## Volume per atom and density of crystals of three elements

The table lists the volume per atom and density of 10 crystals of three elements, calculated with PBE in VASP 6.6.1. We obtain the mean atomic mass from the formula, not from the calculations.

```
crystal   structure  volume per atom (Å³)  mean atomic mass (u)  density (g/cm³)
TiBH           Imma                   8.4                    20              3.9
Ga2SbP3      P6/mmm                  19.8                    59              4.9
NbRu3C        Pm-3m                  13.3                    82             10.2
NaY2B2       I4/mmm                  19.6                    44              3.8
ZnGeN2       Pna2_1                  11.7                    42              5.9
Si2GeC3      P4/mmm                  11.6                    27              3.9
InBiO        P4/nmm                  21.6                   113              8.7
ZnCd2Se3      P-3m1                  22.2                    88              6.6
Sn2H3Br       I-4m2                  17.2                    53              5.2
Be2Cd2O      P4/mmm                  16.4                    52              5.3
```

Crystals with a higher mean atomic mass mostly have a larger volume per atom as well. Compare NbRu3C with NaY2B2: NbRu3C has the higher mean atomic mass (82 u versus 44 u) but the smaller volume per atom (13.3 Å³ versus 19.6 Å³). TiBH shows the smallest volume per atom, 8.4 Å³, and ZnCd2Se3 the largest, 22.2 Å³.